### Table of Young's modulus, elastic constant C44 and minimum direct gap for crystals of two elements

The table below lists the Young's modulus, elastic constant C44 and minimum direct gap of 13 crystals of two elements, all calculated with PBEsol+D3 in SIESTA 5.4.2.

```
crystal     structure  Young's modulus (GPa)  C44 (GPa)  minimum direct gap (eV)
NaH         rock salt                  48.51       22.9                    4.640
Li2S     antifluorite                  85.04       35.6                    4.354
AlN         rock salt                 561.09      316.5                    5.840
ZnO          P4_2/mnm                  79.82       31.7                    1.000
MgTe         wurtzite                  28.35        9.1                    2.567
InSe         P6_3/mmc                  39.93        9.8                    0.301
BP        zinc blende                 360.39      184.2                    3.400
GaP       zinc blende                 124.42       63.5                    1.994
MgCl2       CdI2 type                  38.48        7.8                    5.537
ZnS          wurtzite                  83.48       26.4                    2.612
InTe         P6_3/mmc                  40.20       12.6                    0.267
MgBr2       CdI2 type                  38.87        9.6                    4.417
Si3N4           I-43d                 366.27      211.9                    4.046
```

In this set, MgCl2 has the lowest elastic constant C44, at 7.8 GPa, and AlN the highest elastic constant C44, at 316.5 GPa. There is a general tendency here: where the Young's modulus is higher, the elastic constant C44 is usually higher as well. One exception is MgCl2 against MgTe: MgCl2 has the higher Young's modulus (38.48 GPa against 28.35 GPa), yet its elastic constant C44 is lower, at 7.8 GPa compared with 9.1 GPa.